Listed below are 18 crystals of space group I-4 that contain oxygen together with their Poisson's ratio and Young's modulus, as obtained from calculations with PET-OMat-S in UPET.

| crystal | Poisson's ratio | Young's modulus (GPa) |
|---|---|---|
| Na4VO4 | 0.292 | 42.44 |
| BaCaWMoO8 | 0.328 | 63.31 |
| BaCaMo2O8 | 0.332 | 61.71 |
| LuYV2O8 | 0.326 | 150.88 |
| LiMnAsO4 | 0.346 | 45.97 |
| ZnCdNi4O8 | 0.343 | 125.81 |
| MnAlCdAgO4 | 0.387 | 70.17 |
| LiPbBO4 | 0.293 | 87.49 |
| WMoPb2O8 | 0.344 | 61.70 |
| LuV2BiO8 | 0.332 | 139.10 |
| BAsO4 | 0.176 | 102.13 |
| LiSnBO4 | 0.272 | 105.41 |
| VCu4O4 | 0.396 | 65.80 |
| YScV2O8 | 0.342 | 138.77 |
| BPO4 | 0.090 | 148.23 |
| Ba2WMoO8 | 0.317 | 60.00 |
| VBi2AsO8 | 0.351 | 114.82 |
| Li4VO4 | 0.337 | 54.86 |

No clear relation between Young's modulus and Poisson's ratio can be seen in this table.

These calculations do not establish that each of the crystals can be prepared, and some have so far been described only on paper.